Calculated elastic constant C33 and volume per atom of crystals of space group R3m

The table below lists the elastic constant C33 and volume per atom of 11 crystals of space group R3m, calculated with PET-MAD-S 1.6 in UPET 0.3.1. The column for mean atomic mass requires no calculation of the kind described above. It is determined by the formula.

```
crystal      C33 (GPa)  volume per atom (Å³)  mean atomic mass (u)
TiSi4C5         463.72                  10.9                    22
AlB4P5          352.17                  13.1                    23
Ba3TiMoO8       166.91                  16.9                    53
Ga4InAs4N       149.79                  21.2                    71
Al3In2SbAs4     115.65                  26.3                    73
HfMoCN          413.00                  11.1                    75
Zn5Te3Se2       100.94                  26.2                    87
Sn2Pb3SeS4       74.92                  26.5                   107
SiPb2C          112.86                  24.5                   114
AuSbTe2          61.16                  27.6                   143
Y2PdPtBi2       147.40                  24.9                   150
```

In most cases, a crystal with a higher elastic constant C33 has a smaller volume per atom. The tendency does not hold for Al3In2SbAs4 and Zn5Te3Se2. Although the elastic constant C33 of Al3In2SbAs4 is higher (115.65 GPa, compared with 100.94 GPa), its volume per atom of 26.3 Å³ is larger than the 26.2 Å³ of Zn5Te3Se2. For the 3 entries that contain carbon, the elastic constant C33 averages 329.86 GPa. The remaining entries average 146.12 GPa. TiSi4C5 shows the highest elastic constant C33, 463.72 GPa, whereas AuSbTe2 shows the lowest, 61.16 GPa.